Electron affinity, surface energy, ionisation energy and minimum direct gap of films with (11-20) faces

A table of 11 films with (11-20) faces is given below, with the electron affinity, surface energy, ionisation energy and minimum direct gap of each. These quantities were computed with LDA, and CP2K 2026.2 was used for the calculations.

```
crystal,crystal structure,film,electron affinity (eV),surface energy (J/m²),ionisation energy (eV),minimum direct gap (eV)
HgGeSb2(11-20),R3m,4.5 Å,4.52,0.36,5.000,0.555
YSc2AlN4(11-20),R3m,4.7 Å,2.68,2.70,3.839,1.185
AgBr(11-20),wurtzite,13.1 Å,4.97,0.09,6.330,1.362
Ga2SbP(11-20),P3m1,4.1 Å,4.02,0.52,5.482,1.494
Hg2AsI(11-20),R3m,6.7 Å,4.09,0.20,5.628,1.542
NaBiS2(11-20),R-3m,8.0 Å,3.20,0.59,4.757,1.730
InAgSe2(11-20),P3m1,4.3 Å,4.09,0.30,5.765,1.845
CuCl(11-20),wurtzite,5.6 Å,3.58,0.14,5.598,2.013
Cd2SeS(11-20),P3m1,4.2 Å,3.86,0.40,6.133,2.277
CsICl2(11-20),R-3m,6.0 Å,4.13,0.15,6.239,2.352
ZnCdTe2(11-20),P3m1,4.4 Å,3.08,0.29,5.723,2.642
```

In general, the ionisation energy tends to be lower where the surface energy is higher. This is a tendency, not a strict rule. Not all crystals follow the trend, as Cd2SeS(11-20) and CuCl(11-20) show. The surface energy is higher for Cd2SeS(11-20) (0.40 J/m² versus 0.14 J/m²), but the ionisation energy of Cd2SeS(11-20), 6.133 eV, is higher than that of CuCl(11-20), 5.598 eV. The lowest surface energy in this set, 0.09 J/m², belongs to AgBr(11-20), and the highest surface energy, 2.70 J/m², belongs to YSc2AlN4(11-20).